**Computed band gap, electron affinity and ionisation energy in films with (11-20) faces**

I ran AM05 calculations in SIESTA for 13 films with (11-20) faces, and the table gives the resulting band gap, electron affinity and ionisation energy. The crystal structures had been relaxed with r2SCAN before these calculations.

```
crystal             crystal structure    film  band gap (eV)  electron affinity (eV)  ionisation energy (eV)
Ti2Pt2SiGe(11-20)                 R3m  10.4 Å           0.15                   3.732                    3.88
Cd4TeS3(11-20)                   R-3m   7.8 Å           0.37                   4.611                    4.98
AlGa4P5(11-20)                    R3m   5.8 Å           0.45                   4.906                    5.36
WO3(11-20)                     P6/mmm  12.4 Å           0.56                   6.273                    6.83
Al2InPN2(11-20)                  P3m1   5.2 Å           0.56                   4.346                    4.91
CdSnPbTe3(11-20)                 P3m1   8.8 Å           0.61                   3.966                    4.58
MnZn4Se5(11-20)                   R3m   8.2 Å           0.78                   4.199                    4.98
CdPbTeS(11-20)                    R3m   6.3 Å           1.93                   3.008                    4.93
Ca2PI(11-20)                     R-3m   4.3 Å           2.10                   1.437                    3.53
Cd5SeS4(11-20)                    R3m   4.2 Å           2.39                   3.429                    5.82
Zn2Cd3Se2S3(11-20)                R3m   4.0 Å           2.58                   3.423                    6.00
LiNbO3(11-20)                     R3c   7.7 Å           2.89                   4.091                    6.98
LaLuO3(11-20)                    P3m1   3.7 Å           3.33                   0.904                    4.23
```

In terms of band gap, LaLuO3(11-20) was at the top with 3.33 eV and Ti2Pt2SiGe(11-20) at the bottom with 0.15 eV. There was a general tendency for a larger electron affinity to go with a smaller band gap. LiNbO3(11-20) and CdPbTeS(11-20) did not fit this. The electron affinity of LiNbO3(11-20) was larger (4.091 eV against 3.008 eV), but its band gap was larger, 2.89 eV against 1.93 eV. The 3 crystals that contain oxygen had a mean band gap of 2.26 eV, against 1.19 eV for the rest.